### Formation energy, density and volume per atom of crystals of space group C2/m that contain selenium

The table lists the formation energy, density and volume per atom of 8 crystals of space group C2/m that contain selenium, calculated with PBEsol in GPAW. The mean atomic mass is included for reference. It is derived from the formula rather than from the calculations.

```
crystal     formation energy (eV/atom)  density (g/cm³)  mean atomic mass (u)  volume per atom (Å³)
Pb4Te2SeS                       −0.441            8.296                   149                 29.90
Sn6Te3Se2S                      −0.355            6.359                   107                 27.97
Sn8TeSe7                        −0.415            6.316                   102                 26.78
Sn4Te2SeS                       −0.355            6.299                   105                 27.72
Ge4Te2SeS                       −0.166            5.986                    82                 22.77
Ge7TeSe6                        −0.223            5.981                    79                 22.01
Ge4TeSe2S                       −0.198            5.785                    76                 21.82
Rb2CaHfSe4                      −1.491            5.164                    88                 28.35
```

Ge4Te2SeS and Rb2CaHfSe4 mark the two ends of the formation energy range, at −0.166 eV/atom and −1.491 eV/atom respectively. A higher formation energy is, for most entries, accompanied by a smaller volume per atom. The trend does not hold for Sn6Te3Se2S and Sn8TeSe7. Although the formation energy of Sn6Te3Se2S, −0.355 eV/atom, is higher than that of Sn8TeSe7, −0.415 eV/atom, the volume per atom of Sn6Te3Se2S (27.97 Å³) is larger than that of Sn8TeSe7 (26.78 Å³).

Calculations of this kind do not show whether all of these crystals can be made, and some of them exist only on paper.